Distance to the site's neighbours and maximum gap near the Fermi level of point defects in crystals that contain tellurium

The table below lists 8 point defects in crystals that contain tellurium with their distance to the site's neighbours and maximum gap near the Fermi level, all of them calculated with PBE+D3(BJ) in Quantum ESPRESSO 7.5.

```
crystal,crystal structure,defect,mean distance to neighbours (Å),max. gap near the Fermi level (eV)
Sb2Te3,–,"16.7% Br, sheet",3.192,0.254
Bi2Te3,R-3m,25% Pb,3.186,0.266
PbBi2Sb2Te7,P3m1,"Cd-doped, cell of 36 atoms",3.053,0.397
Sb2Te2Se,–,"25% As, sheet",2.972,0.655
Bi2TeSe2,R-3m,12.5% As,2.865,0.428
GaIn3TeSe3,P3m1,"I-doped, cell of 32 atoms",2.838,0.289
Sb2Te2S,P1,"Bi-doped, cell of 30 atoms",2.783,0.212
GaInTeSe,R3m,"25% Hg, −2.4% biaxial strain in the (0001) plane",2.663,0.442
```

In this table the distance to the site's neighbours and the maximum gap near the Fermi level don't show any clear relation to each other. If you run down the column, Sb2Te2Se with 25% As has the largest maximum gap near the Fermi level at 0.655 eV, and Bi-doped Sb2Te2S has the smallest at 0.212 eV. The 4 crystals that contain selenium have a mean maximum gap near the Fermi level of 0.454 eV, while the others average 0.282 eV.